For 20 point defects in crystals that contain aluminium, I calculated the density of states near the Fermi level, change in volume per atom and distance to the site's neighbours with r2SCAN as implemented in the unnamed code. The results are collected in the following table.

| crystal | crystal structure | defect | DOS within 0.4 eV of the Fermi level (states/eV per atom) | change in volume (%) | mean distance to neighbours (Å) |
|---|---|---|---|---|---|
| ZrAl3 | I4/mmm | 25% W | 0.324 | −4.02 | 2.8363 |
| Al | I4/mmm | 3.12% Ir | 0.361 | −1.54 | 2.7573 |
| Al5W | P6_322 | Si-doped, cell of 36 atoms | 0.196 | −0.52 | 2.7517 |
| Li5Al4 | C2/m | Zn-doped, cell of 72 atoms | 0.153 | −0.42 | 2.8973 |
| NbAl2Ni | I-4m2 | 20% Ta | 0.765 | −0.05 | 2.7271 |
| Al2Pt | antifluorite | 12.5% Zn | 0.354 | 0.08 | 2.5909 |
| Al6Co3NiRu2 | Pmmm | Ge-doped, cell of 24 atoms | 0.368 | 0.11 | 2.6617 |
| Al5Mo | R-3c | 10% Ga | 0.235 | 0.13 | 2.7845 |
| TiAl2 | I4_1/amd | Ta-doped, cell of 24 atoms | 0.428 | 0.14 | 2.8301 |
| Al6Cu3IrRu4 | Amm2 | 16.7% Ga | 0.455 | 0.28 | 2.7620 |
| NbAl3 | I4/mmm | 2.08% In | 0.157 | 0.63 | 2.8768 |
| AlP | NiAs type | Ge-doped, cell of 48 atoms | 0.176 | 0.77 | 2.5945 |
| Ti3Ta3Al2C4 | P3m1 | Hf-doped, cell of 48 atoms | 0.326 | 0.78 | 2.1921 |
| Ta4AlC3 | P6_3/mmc | 25% Hg | 0.279 | 0.99 | 3.0786 |
| VAl3 | I4/mmm | 11.1% Ta | 0.197 | 1.03 | 2.7761 |
| Zr3AlIn2 | P4/mmm | Sn-doped, cell of 24 atoms | 0.600 | 1.06 | 3.0515 |
| TiAl | P4/mmm | 6.25% Zr | 0.786 | 1.27 | 2.8878 |
| AlCo2Si2 | P-3m1 | Pt-doped, cell of 30 atoms | 0.274 | 2.29 | 2.5637 |
| Al2Cu | I4/mcm | 25% Ir | 0.353 | 2.46 | 2.5440 |
| Al6NiPt3 | P3m1 | 16.7% Hg | 0.272 | 4.88 | 2.6428 |

I obtain the highest density of states near the Fermi level for TiAl with 6.25% Zr, with 0.786 states/eV per atom, and the lowest for Zn-doped Li5Al4, with 0.153 states/eV per atom. For these crystals, knowing the density of states near the Fermi level says little about the change in volume per atom. Separating the 3 crystals that contain titanium from the rest gives mean densities of states near the Fermi level of 0.513 states/eV per atom and 0.325 states/eV per atom, respectively.